# The minimum direct gap and density of crystals of three elements

In this section we look at 16 crystals of three elements, whose minimum direct gap and density were calculated with PBEsol in GPAW and are given in the table below.

\begin{tabular}{lrr}
\hline
crystal & minimum direct gap (eV) & density (g/cm³) \\
\hline
NaAlO2 (P6\_3/mmc) & 1.8 & 3.0 \\
BaCa2S3 (P-3m1) & 2.4 & 3.4 \\
MgTiO3 (R-3) & 3.7 & 3.9 \\
Na3AsSe4 (I-43m) & 0.4 & 3.9 \\
Mg5TeSe4 (I4/m) & 1.7 & 4.4 \\
Zn5SeS4 (Imm2) & 1.8 & 4.5 \\
BaSnS3 (P6\_3/mmc) & 0.4 & 4.7 \\
AlGaO3 (R3c) & 3.8 & 5.2 \\
AgSbSe2 (P3m1) & 0.5 & 5.6 \\
In2AuCl3 (P-3m1) & 1.1 & 5.6 \\
NbCu3Se4 (P-43m) & 1.8 & 5.7 \\
YCuSe2 (P2\_1/c) & 0.8 & 6.4 \\
Hf2SeS3 (Imm2) & 0.2 & 6.5 \\
NbInO4 (P-4m2) & 2.3 & 6.8 \\
GeSn3O8 (Pmmm) & 0.7 & 7.3 \\
SrHfO3 (Cmcm) & 4.0 & 7.7 \\
\hline
\end{tabular}

In the table, SrHfO3 has the highest density and NaAlO2 the lowest, with values of 7.7 g/cm³ and 3.0 g/cm³ respectively. For these crystals, knowing the minimum direct gap tells us little about the density, since the two are not clearly related here.